Crystals of space group R3m: minimum direct gaps

Here we collect the minimum direct gaps of 6 crystals of space group R3m. The values come from calculations with HSE06@PBE, run in GPAW 26.7.0. The geometries come from an earlier relaxation with r2SCAN+rVV10. The formula alone gives the mean atomic mass. No calculation is needed for it.

<table>
<tr><th>crystal</th><th>mean atomic mass (u)</th><th>minimum direct gap (eV)</th></tr>
<tr><td>GaBAsP</td><td>46.61</td><td>2.01</td></tr>
<tr><td>MgSnTeS</td><td>75.67</td><td>1.20</td></tr>
<tr><td>GeSnTeS</td><td>87.75</td><td>0.56</td></tr>
<tr><td>MoTe2</td><td>117.05</td><td>1.57</td></tr>
<tr><td>Zn3GeO4</td><td>41.60</td><td>1.72</td></tr>
<tr><td>BN</td><td>12.41</td><td>6.15</td></tr>
</table>

The smallest minimum direct gap belongs to GeSnTeS (0.56 eV). The largest belongs to BN (6.15 eV). In most cases, a larger minimum direct gap comes with a lower mean atomic mass. GaBAsP and Zn3GeO4 break the pattern. The minimum direct gap is 2.01 eV for GaBAsP and 1.72 eV for Zn3GeO4. The mean atomic mass is 46.61 u for GaBAsP and 41.60 u for Zn3GeO4, so that of GaBAsP is higher.

Not all of these crystals may be possible to make. The calculations do not settle this, and some exist only on paper.